This table holds calculated volume per atom, density and minimum direct gap for 10 crystals of space group I-42d. The method was LAK, and the program was VASP.

```
crystal  volume per atom (Å³)  density (g/cm³)  minimum direct gap (eV)
MgGeP2                 22.499             2.93                    2.226
MgSiN2                 10.599             3.15                    4.731
CdSiP2                 21.952             3.83                    1.992
MgGeN2                 12.016             4.32                    3.369
CdGeP2                 23.539             4.36                    1.410
GeSe2                  29.262             4.36                    2.313
CdSiAs2                25.112             4.80                    1.161
SiPbP2                 23.946             5.15                    0.764
InAgSe2                29.783             5.31                    0.692
AlAuTe2                31.462             6.32                    0.630
```

Of all entries, AlAuTe2 shows the largest volume per atom, 31.462 Å³. At the other end is MgSiN2, with 10.599 Å³. A higher density usually goes with a larger volume per atom in this table. Compare MgGeN2 and MgGeP2. MgGeN2 has the higher density, 4.32 g/cm³ against 2.93 g/cm³. Its volume per atom, 12.016 Å³, is still smaller than the 22.499 Å³ of MgGeP2. Density is the mean atomic mass divided by the volume per atom. With mass in u and volume in Å³, multiplying by 1.6605 gives g/cm³. Split the table by whether the crystals contain magnesium. The 3 that do have a mean volume per atom of 15.038 Å³. The others have 26.437 Å³. MgGeN2 and GeSe2 nearly match in density (4.32 g/cm³, 4.36 g/cm³). In volume per atom they are well apart (12.016 Å³, 29.262 Å³).